UPET 0.3.1 calculations at the PET-OMAD-S level supplied the density and volume per atom of the 12 crystals that contain tin collected here. One column stands apart: the mean atomic mass follows from the composition, not from the calculations.

```
crystal           density (g/cm³)  volume per atom (Å³)  mean atomic mass (u)
CrSnO5 (Pm)                  4.84                 12.28                 35.81
Si2GeSn3N8 (C2)              5.70                 12.43                 42.64
Zr3SnC4 (P-43m)              5.68                 16.10                 55.05
ScInSnC2 (P-4m2)             4.97                 20.19                 60.50
Mg4SiSn (P4/mmm)             2.91                 23.22                 40.67
Ca2SiSnP4 (I-4)              3.12                 23.32                 43.86
In2AuSn2 (I4mm)              9.27                 23.79                132.81
Si2GeSn (Pm)                 4.29                 23.93                 61.88
TiSnO4 (Cc)                  2.64                 24.16                 38.43
HfSn3Se8 (I-42m)             6.50                 24.84                 97.20
Sr3SnO (Pm-3m)               5.00                 26.39                 79.51
MgSn5As4 (P-42m)             5.18                 29.39                 91.75
```

The highest density in the table belongs to In2AuSn2, at 9.27 g/cm³, and the lowest density to TiSnO4, at 2.64 g/cm³. Where the density is higher, the mean atomic mass is usually higher too. The rule does not hold for every pair. Si2GeSn3N8 has a higher density than Si2GeSn (5.70 g/cm³ against 4.29 g/cm³), yet a lower mean atomic mass (42.64 u against 61.88 u). Each atom of Si2GeSn occupies 23.93 Å³, each atom of Si2GeSn3N8 only 12.43 Å³. Since density equals mean atomic mass divided by volume per atom, this difference in volume is enough to make Si2GeSn the less dense crystal despite its heavier atoms.

Calculations of this kind do not show whether all of these crystals can be made. Some of them exist only on paper.